For 12 crystals that contain manganese I have put together the maximum atomic spin moment, degree of spin polarisation near the Fermi level and Fermi velocity below. None of these numbers are measured. They come from PBE calculations run in FLEUR MaX-R8.1. The structures were not relaxed with the same method. That step had been done with LDA beforehand.

| crystal | structure | max. spin moment of an atom (μB) | degree of spin polarisation (%) | mean Fermi velocity (×10⁵ m/s) |
|---|---|---|---|---|
| MnAl | CsCl type | 1.811 | 83 | 2.833 |
| MnRh | CsCl type | 3.341 | 74 | 4.418 |
| MnCrAl2 | Heusler | 2.174 | 57 | 3.840 |
| MnCrGa2 | Heusler | 2.091 | 53 | 3.680 |
| MnCrGe2 | Heusler | 1.877 | 47 | 3.581 |
| Mn2FeCo | Pmmm | 2.289 | 42 | 2.253 |
| MnW3 | R-3m | 1.461 | 36 | 4.711 |
| MnSe | rock salt | 3.768 | 30 | 5.769 |
| MnNi3 | Cu3Au type | 2.902 | 15 | 2.425 |
| MnZn3 | Cu3Au type | 2.137 | 5 | 4.383 |
| Mn2CoPd | Pmmm | 2.408 | 4 | 2.536 |
| MnPd3 | Cu3Au type | 3.694 | 2 | 3.326 |

In this table the degree of spin polarisation near the Fermi level and the Fermi velocity show no clear relation to each other. Of the crystals in the table, MnSe has the highest Fermi velocity (5.769 ×10⁵ m/s) and Mn2FeCo the lowest Fermi velocity (2.253 ×10⁵ m/s).